**Results for films with (001) faces that contain tantalum: density of states near the Fermi level and work function**

Below are calculated values of the density of states near the Fermi level and work function for 8 films with (001) faces that contain tantalum. The method is PBE, and the program is GPAW. The crystal structures had been relaxed with PBEsol before these calculations.

```
crystal,crystal structure,film,DOS within 0.2 eV of the Fermi level (states/eV per atom),work function (eV)
Ta3In(001),–,"13 Å, In at the surface",0.74,3.68
TaNb2(001),–,"10 Å, Ta at the surface",0.89,3.72
Ta(001),–,"13 Å, Ta at the surface",0.96,3.84
Ta2WSi6(001),C222,13.1 Å,0.59,4.01
Ta2NbSi6(001),C222,19.7 Å,0.57,4.16
HfTa2Pt2Si4(001),–,"13 Å, Pt at the surface",0.57,4.79
TaWMoSi6(001),–,"10 Å, Ta at the surface",0.43,4.82
TaNi2(001),I4/mmm,15.6 Å,0.56,5.05
```

At the top of the range in density of states near the Fermi level stands Ta(001), with 0.96 states/eV per atom. At the bottom stands TaWMoSi6(001), with 0.43 states/eV per atom. Most crystals with a higher density of states near the Fermi level have a smaller work function. The rule is not strict. Compare Ta(001) with Ta3In(001). The density of states near the Fermi level is higher for Ta(001) (0.96 states/eV per atom) than for Ta3In(001) (0.74 states/eV per atom). Still, the work function of Ta(001) is larger, at 3.84 eV against 3.68 eV. The density of states near the Fermi level is almost equal for Ta2NbSi6(001) (0.57 states/eV per atom) and TaNi2(001) (0.56 states/eV per atom). The work function, however, is 4.16 eV for Ta2NbSi6(001) and 5.05 eV for TaNi2(001). The density of states near the Fermi level averages 0.54 states/eV per atom over the 4 crystals that contain silicon. Over the rest it averages 0.79 states/eV per atom.